# Electron affinity, surface energy and mean nearest-neighbour distance in films that contain oxygen, calculated values

The table lists the electron affinity, surface energy and mean nearest-neighbour distance of 9 films that contain oxygen, calculated with PBEsol in Quantum ESPRESSO.

```
crystal         crystal structure    film  electron affinity (eV)  surface energy (J/m²)  mean nearest-neighbour distance (Å)
TaVO5(010)                 P2_1/m   9.3 Å                     5.3                    0.7                                 1.79
Li2AlGaO4(010)               C2/m   4.3 Å                     3.3                    2.0                                 1.87
CdCu2SnO4(010)               C2/m   6.5 Å                     4.7                    0.8                                 1.90
YAlO3(100)                   Pnma   8.0 Å                     2.8                    1.6                                 1.94
LiMoO2(11-20)                R-3m   5.5 Å                     3.0                    1.6                                 1.96
HfO2(001)                I4_1/amd   5.2 Å                     2.1                    1.4                                 2.05
MgO(110)                rock salt  14.9 Å                     2.5                    2.3                                 2.06
KY2AgO4(010)                 C2/m   6.8 Å                     1.5                    0.9                                 2.13
K2PdO2(010)                  Immm   7.9 Å                     2.2                    0.6                                 2.22
```

A larger mean nearest-neighbour distance mostly goes with a smaller electron affinity. CdCu2SnO4(010) runs against this: its mean nearest-neighbour distance is larger than that of Li2AlGaO4(010) (1.90 Å against 1.87 Å), yet its electron affinity is larger (4.7 eV against 3.3 eV). TaVO5(010) has the largest electron affinity in the table (5.3 eV). The smallest belongs to KY2AgO4(010) (1.5 eV).